**Data set of crystals that contain titanium: formation energy, mean nearest-neighbour distance and density**

The formation energy, mean nearest-neighbour distance and density listed here for 9 crystals that contain titanium are calculated values. We obtained them with MACE-MPA-0 in MACE. The mean atomic mass is included for reference. It follows from the formula and involves no calculation of the crystal.

| crystal | structure | mean atomic mass (u) | formation energy (eV/atom) | mean nearest-neighbour distance (Å) | density (g/cm³) |
|---|---|---|---|---|---|
| HfTi4N5 | Immm | 44.00 | -1.7782 | 2.1253 | 7.3 |
| LiTi2Te4 | spinel | 87.58 | -0.7483 | 2.6979 | 5.2 |
| TiTaAlC | R3m | 66.95 | -0.6163 | 2.3243 | 7.7 |
| HfTiSe4 | Cmmm | 90.37 | -1.0676 | 2.5677 | 6.0 |
| ScTiSO6 | P312 | 24.54 | -2.2768 | 1.8065 | 4.0 |
| KTi2TaO6 | P4mm | 41.18 | -2.7260 | 2.0032 | 4.7 |
| Zr2HfTiO8 | P-4m2 | 44.73 | -3.3924 | 2.0356 | 6.6 |
| Ti3Ag | Cu3Au type | 62.87 | 0.0940 | 2.8927 | 6.1 |
| BaSrTi2O6 | R3m | 41.67 | -3.2571 | 2.0530 | 5.4 |

Across the table, a larger mean nearest-neighbour distance tends to go with a higher formation energy. Zr2HfTiO8 and ScTiSO6 go against this tendency. Zr2HfTiO8 has the larger mean nearest-neighbour distance of the two (2.0356 Å against 1.8065 Å), yet its formation energy (-3.3924 eV/atom) is lower than that of ScTiSO6 (-2.2768 eV/atom). On average, the formation energy is -2.9131 eV/atom for the 4 crystals that contain oxygen, and -0.8233 eV/atom for the rest.